Surface energy and mean nearest-neighbour distance: values for films that contain hafnium

For each of 8 films that contain hafnium, the table records the surface energy and mean nearest-neighbour distance as calculated with SevenNet-0+D3(BJ) in SevenNet.

```
crystal          crystal structure    film  surface energy (J/m²)  mean nearest-neighbour distance (Å)
HfO2(010)                   P2_1/c   7.8 Å                    2.8                               2.0128
ZrHfO4(100)                   P2_1   5.0 Å                    1.6                               2.0150
HfSiO4(110)               I4_1/amd   9.4 Å                    1.6                               1.7208
HfGeO4(010)                   Cmmm  10.0 Å                    1.5                               1.9447
Sr2HfSnO6(100)                I4/m  11.5 Å                    1.4                               2.1302
HfSnO4(010)                   Cmmm   6.8 Å                    1.2                               2.0057
HfTiO4(100)                   C2/m   5.0 Å                    1.2                               1.9479
CaHfO2F2(11-20)                R3m   3.7 Å                    0.9                               2.0652
```

No crystal in the table exceeds the surface energy of HfO2(010), which is 2.8 J/m², and none falls below that of CaHfO2F2(11-20), which is 0.9 J/m². Sorting the crystals by surface energy leaves the mean nearest-neighbour distance without any clear pattern.